# Substitution energy, distance to the site's neighbours and change in volume per atom across a set of point defects in crystals that contain tantalum

The table lists the substitution energy, distance to the site's neighbours and change in volume per atom of 8 point defects in crystals that contain tantalum, all calculated with MACE-MPA-0+D3(BJ) in MACE.

```
crystal    crystal structure                      defect  substitution energy (eV)  mean distance to neighbours (Å)  change in volume (%)
TaCuS3                  Pnma   W-doped, cell of 40 atoms                      1.84                             2.52                  -1.1
Ta3S5                     P1   W-doped, cell of 32 atoms                      1.48                             2.42                  -0.9
TaAs                  I4_1md  Ge-doped, cell of 36 atoms                      0.66                             2.61                   0.0
TaNbO5                Pmn2_1   N-doped, cell of 28 atoms                      4.13                             2.03                   0.3
YTaO4                   P2_1   N-doped, cell of 24 atoms                      4.34                             2.03                   1.1
ScTaSi2O8              I-4m2  Ge-doped, cell of 36 atoms                      3.74                             1.74                   1.5
TaAlO4                I4_1md  Sn-doped, cell of 36 atoms                      3.98                             2.06                   2.5
TaBO4               I4_1/amd  Si-doped, cell of 36 atoms                      0.38                             1.59                   2.7
```

Among these crystals, Si-doped TaBO4 has the largest change in volume per atom, at 2.7 %, while W-doped TaCuS3 has the smallest, at -1.1 %. Crystals with a larger distance to the site's neighbours mostly have a smaller change in volume per atom. The tendency does not hold for Sn-doped TaAlO4 and N-doped TaNbO5. Of the two, Sn-doped TaAlO4 has the larger distance to the site's neighbours (2.06 Å against 2.03 Å), while its change in volume per atom is larger: 2.5 % against 0.3 %. The 5 crystals that contain oxygen have a mean change in volume per atom of 1.6 %, the others one of -0.7 %. With a distance to the site's neighbours of 2.03 Å for N-doped TaNbO5 and 2.06 Å for Sn-doped TaAlO4, the two are almost alike in this respect, while their changes in volume per atom of 0.3 % and 2.5 % differ clearly.

The defects are neutral, and their energies are for atoms exchanged with the pure elements.